**Crystals of space group R-3: computed minimum direct gap, formation energy and lattice parameter a**

Calculations with PBE+D3, carried out in CP2K 2026.2, give the minimum direct gap, formation energy and lattice parameter a of the 6 crystals of space group R-3 listed below. Unlike the other columns, the mean atomic mass is not calculated but follows directly from the formula.

| crystal | minimum direct gap (eV) | formation energy (eV/atom) | mean atomic mass (u) | a (Å) |
|---|---|---|---|---|
| SrSbSe3 | 1.39 | -0.786 | 89 | 7.306 |
| MgSbSe3 | 1.02 | -0.463 | 77 | 6.751 |
| Ba2BiSbO6 | 2.15 | -1.988 | 70 | 6.195 |
| In2O3 | 1.00 | -1.506 | 56 | 5.630 |
| LiBiO3 | 1.13 | -1.204 | 53 | 5.543 |
| AsHO3 | 2.29 | -0.688 | 25 | 4.671 |

The lattice parameter a spans from 4.671 Å for AsHO3 up to 7.306 Å for SrSbSe3. Every crystal holds the same place in the ranking by mean atomic mass as in the ranking by lattice parameter a. The 3 crystals that contain antimony have a mean lattice parameter a of 6.751 Å, the others one of 5.281 Å.